We calculated the density of states near the Fermi level and Fermi velocity of 7 crystals that contain copper with LDA. The calculations were run in FLEUR, and the results are collected in the table below. The crystal structures were relaxed beforehand with PBE, a different method from the one used for the values here. The mean atomic mass is not a result of the calculations. It follows directly from the chemical formula.

| crystal | structure | mean atomic mass (u) | DOS within 0.2 eV of the Fermi level (states/eV per atom) | mean Fermi velocity (×10⁵ m/s) |
|---|---|---|---|---|
| AlInCu | half-Heusler | 68.4 | 0.3 | 11.75 |
| ZrCu | Cmcm | 77.4 | 1.0 | 2.27 |
| Al3Cu | C2/m | 36.1 | 0.3 | 10.95 |
| AlNiCuAg | F-43m | 64.3 | 0.4 | 7.93 |
| TiCu | P4/nmm | 55.7 | 0.6 | 3.68 |
| TiAl2Cu | R3m | 41.3 | 0.6 | 3.13 |
| Al2CoCu | P4/mmm | 44.1 | 0.5 | 4.26 |

Broadly, the Fermi velocity moves against the density of states near the Fermi level: a higher density of states near the Fermi level mostly goes with a lower Fermi velocity. The Fermi velocity ranges from 2.27 ×10⁵ m/s for ZrCu to 11.75 ×10⁵ m/s for AlInCu.